Sheets that contain antimony: minimum direct gap and effective hole mass

The table below lists the minimum direct gap and effective hole mass of 8 sheets that contain antimony, calculated with GLLB-SC in GPAW. We did not relax the structures with the same method: that step was done with PBEsol.

| crystal | minimum direct gap (eV) | hole mass (mₑ) |
|---|---|---|
| Ga2Sb2Te2SeS3 | 1.266 | 0.269 |
| In2Sb2Te2SeS3 | 2.114 | 0.571 |
| GaIn2Sb3Te9 | 0.578 | 0.287 |
| BiSb3Te6 | 1.504 | 0.636 |
| BiSb3S6 | 1.734 | 0.778 |
| Bi2Sb2Te2SeS3 | 1.602 | 0.327 |
| Sb2As2Te2SeS3 | 1.440 | 0.274 |
| GaIn2Sb3Se9 | 1.566 | 0.433 |

The effective hole mass and the minimum direct gap broadly follow each other in this table: where one is larger, the other is mostly larger. An example that does not fit is BiSb3Te6, whose effective hole mass (0.636 mₑ) is larger than that of Bi2Sb2Te2SeS3 (0.327 mₑ), although its minimum direct gap (1.504 eV) is smaller than that of Bi2Sb2Te2SeS3 (1.602 eV).